The minimum direct gap, electron affinity and ionisation energy shown below were not measured but calculated, with PBE0@PBE in GPAW, for 14 films with (10-10) faces. Before these calculations, the crystal structures had already been relaxed with a different method, PBEsol.

| crystal | crystal structure | film | minimum direct gap (eV) | electron affinity (eV) | ionisation energy (eV) |
|---|---|---|---|---|---|
| Sr2MgH6(10-10) | P-3m1 | 4.7 Å | 2.7 | 0.82 | 3.46 |
| Ca2PbF6(10-10) | P-3m1 | 13.7 Å | 6.9 | 1.20 | 7.98 |
| NaS(10-10) | P-62m | 4.4 Å | 3.1 | 1.44 | 4.46 |
| BaCl2(10-10) | P-62m | 6.9 Å | 7.5 | 1.46 | 8.94 |
| MgZnO2(10-10) | R-3m | 5.2 Å | 3.0 | 2.78 | 5.82 |
| AlGa2N3(10-10) | – | 8 Å, Al at the surface | 3.8 | 2.97 | 6.71 |
| Zn2SeS(10-10) | P6_3mc | 6.7 Å | 3.6 | 3.07 | 6.68 |
| Ga2BN3(10-10) | – | 8 Å, B at the surface | 4.0 | 3.12 | 7.14 |
| AlP(10-10) | wurtzite | 16.7 Å | 3.4 | 3.30 | 6.51 |
| CdS(10-10) | wurtzite | 7.2 Å | 3.2 | 3.69 | 6.93 |
| Ga2SbAs(10-10) | – | 8 Å, As at the surface | 2.0 | 3.83 | 5.75 |
| Ga2InN3(10-10) | – | 8 Å, In at the surface | 1.9 | 3.99 | 5.92 |
| Ga2SbP(10-10) | – | 8 Å, P at the surface | 2.0 | 4.09 | 6.00 |
| Cd4Se3S(10-10) | – | 15 Å, S at the surface | 2.6 | 4.17 | 6.74 |

As a rule of thumb for this table, a larger minimum direct gap mostly comes with a higher ionisation energy, even if not every pair of crystals follows it. We should not expect the rule to hold for every pair. For Sr2MgH6(10-10) and Ga2InN3(10-10), the minimum direct gap values are 2.7 eV and 1.9 eV, so Sr2MgH6(10-10) has the larger one, but the ionisation energy values are 3.46 eV and 5.92 eV, and the ionisation energy of Sr2MgH6(10-10) is lower. We see the same kind of exception when we compare NaS(10-10) with Ga2SbP(10-10). The minimum direct gap of NaS(10-10) is larger, 3.1 eV rather than 2.0 eV, but its ionisation energy is lower, with 4.46 eV for NaS(10-10) and 6.00 eV for Ga2SbP(10-10). Reading down the column, we find that the minimum direct gap is largest for BaCl2(10-10), at 7.5 eV, and smallest for Ga2InN3(10-10), at 1.9 eV.